This memo covers 9 crystals of space group Amm2. For each one the table gives minimum optical phonon frequency, volume per atom and formation energy, as calculated with MACE-MPA-0 in MACE.

| crystal | min. optical phonon at Γ (cm⁻¹) | volume per atom (Å³) | formation energy (eV/atom) |
|---|---|---|---|
| W2Si3Ge | 125.76 | 13.9 | -0.2412 |
| FeRuP | 91.09 | 12.5 | -0.4167 |
| Ta2Co5Ir | 84.30 | 12.7 | -0.2960 |
| NiPdGe | 76.57 | 13.9 | -0.4030 |
| In2Ag8AuSb | 34.85 | 19.6 | -0.0111 |
| BaZr2PbO6 | -37.13 | 15.3 | -2.9806 |
| SrZr3Pb2O9 | -53.68 | 15.1 | -2.8460 |
| PbPN3 | -91.92 | 15.2 | 0.3557 |
| TiGeO3 | -204.37 | 12.5 | -2.3046 |

The formation energy is highest for PbPN3, at 0.3557 eV/atom, and lowest for BaZr2PbO6, at -2.9806 eV/atom. There is no obvious pattern connecting minimum optical phonon frequency with formation energy in the table. Averaged over the 3 crystals that contain oxygen, the formation energy is -2.7104 eV/atom. The others average -0.1687 eV/atom. Please keep in mind that the phonon frequencies below use a minus sign for imaginary values. Even one imaginary frequency shows that the structure is unstable in this form.